## Net spin moment per atom, work function and density of states near the Fermi level across films with (010) faces

Here are 6 films with (010) faces. We calculated their net spin moment per atom, work function and density of states near the Fermi level with PBEsol, using GPAW.

```
crystal       crystal structure                    film  net moment per atom (μB)  work function (eV)  DOS within 0.2 eV of the Fermi level (states/eV per atom)
VGeSn(010)                 Fdd2                   4.5 Å                      0.00                4.44                                                       0.79
TiVO4(010)                 Cmmm                   6.5 Å                      0.17                5.18                                                       0.24
FeSiGe(010)                Ima2                   8.5 Å                      0.32                4.88                                                       0.62
Ni2Pd(010)                 Immm                   7.0 Å                      0.59                5.04                                                       1.72
FeCoB2(010)              Pmc2_1                   3.9 Å                      0.77                4.74                                                       0.93
Fe2Co3W(010)                  –  12 Å, W at the surface                      1.41                4.95                                                       1.20
```

For the net spin moment per atom, the two ends are Fe2Co3W(010) at 1.41 μB and VGeSn(010) at 0.00 μB. Put the net spin moment per atom next to the density of states near the Fermi level. Mostly, when one goes up, so does the other. But look at TiVO4(010) and VGeSn(010). TiVO4(010) has the larger net spin moment per atom, 0.17 μB against 0.00 μB. Yet its density of states near the Fermi level is lower: 0.24 states/eV per atom against 0.79 states/eV per atom. Now group them. Crystals that contain iron: 3 of them, mean net spin moment per atom 0.83 μB. All the others: mean net spin moment per atom 0.25 μB.